# Longitudinal speed of sound, mean nearest-neighbour distance and elastic constant C44 across crystals that contain lithium

For this table we took 7 crystals that contain lithium and ran PBE+D4 calculations in CP2K to get their longitudinal speed of sound, mean nearest-neighbour distance and elastic constant C44. The mean atomic mass was simply worked out from each formula and was not part of the calculated results.

\begin{tabular}{lrrrrr}
\hline
crystal & structure & longitudinal speed of sound (km/s) & mean nearest-neighbour distance (Å) & C44 (GPa) & mean atomic mass (u) \\
\hline
BaLiH3 & cubic perovskite & 4.9 & 2.1439 & 44.2 & 29.5 \\
Li2Te & antifluorite & 3.9 & 2.7834 & 22.5 & 47.2 \\
Li2O & antifluorite & 9.3 & 1.9898 & 59.3 & 10.0 \\
BaLiCl3 & cubic perovskite & 4.3 & 2.6275 & 21.6 & 50.1 \\
Li2Se & antifluorite & 5.0 & 2.5720 & 30.2 & 31.0 \\
Li4SeS & R-3m & 5.8 & 2.4860 & 30.6 & 23.1 \\
Li2S & antifluorite & 7.3 & 2.4411 & 36.0 & 15.3 \\
\hline
\end{tabular}

We saw mean atomic mass run against longitudinal speed of sound in the main, so that a higher longitudinal speed of sound usually went with a lower mean atomic mass. BaLiCl3 and Li2Te were among the cases that broke the trend. With 4.3 km/s, BaLiCl3 had a longitudinal speed of sound that was higher than the 3.9 km/s of Li2Te, and still its mean atomic mass of 50.1 u was higher than the 47.2 u of Li2Te. Swapping one element for the next one down its group, as in Li2O 9.3 km/s, Li2S 7.3 km/s, Li2Se 5.0 km/s, Li2Te 3.9 km/s, lowered the longitudinal speed of sound at each step. For longitudinal speed of sound, the range ran from 3.9 km/s for Li2Te up to 9.3 km/s for Li2O.